**The calculated volume per atom, maximum zone-centre phonon frequency without LO shift and band gap of a set of crystals that contain magnesium**

Using PBE in GPAW 26.7.0, we calculated the volume per atom, maximum zone-centre phonon frequency without LO shift and band gap of 11 crystals that contain magnesium, and the results are collected in the table below. Mean atomic masses come straight from the formulae rather than from the calculations. PBE usually gives volumes slightly larger than measured ones, and so densities that are slightly too low.

```
crystal	structure	volume per atom (Å³)	max. phonon at Γ, no LO shift (cm⁻¹)	band gap (eV)	mean atomic mass (u)
MgIn	P4/mmm	23.33	190.6	0.0	69.6
SrMgI4	R-3m	40.11	257.5	1.8	103.3
MgCu2Se2	P-4m2	20.26	271.9	0.0	61.9
Mg4Te3S	P-4m2	31.09	306.4	2.1	64.0
Li2MgPb	Heusler	19.86	306.6	0.0	61.3
MgZnCl4	Cmmm	22.23	316.8	3.3	38.6
Li2MgHg	Heusler	18.17	325.0	0.0	59.7
Li3Mg	Fm-3m	20.28	330.0	0.0	11.3
CsMgCl3	P6_3/mmc	29.97	362.4	5.1	52.7
MgF2	fluorite	10.40	385.9	6.2	20.8
Mg2HfTiO6	P4/mmm	12.61	856.8	0.6	37.1
```

Mg2HfTiO6 has the highest maximum zone-centre phonon frequency without LO shift in the table, 856.8 cm⁻¹, and MgIn the lowest maximum zone-centre phonon frequency without LO shift, 190.6 cm⁻¹. Where the maximum zone-centre phonon frequency without LO shift is higher, the mean atomic mass is usually lower. One pair that breaks the pattern is Mg2HfTiO6 and Li3Mg. Although Mg2HfTiO6 has a higher maximum zone-centre phonon frequency without LO shift (856.8 cm⁻¹, compared with 330.0 cm⁻¹ for Li3Mg), its mean atomic mass is higher (37.1 u, compared with 11.3 u).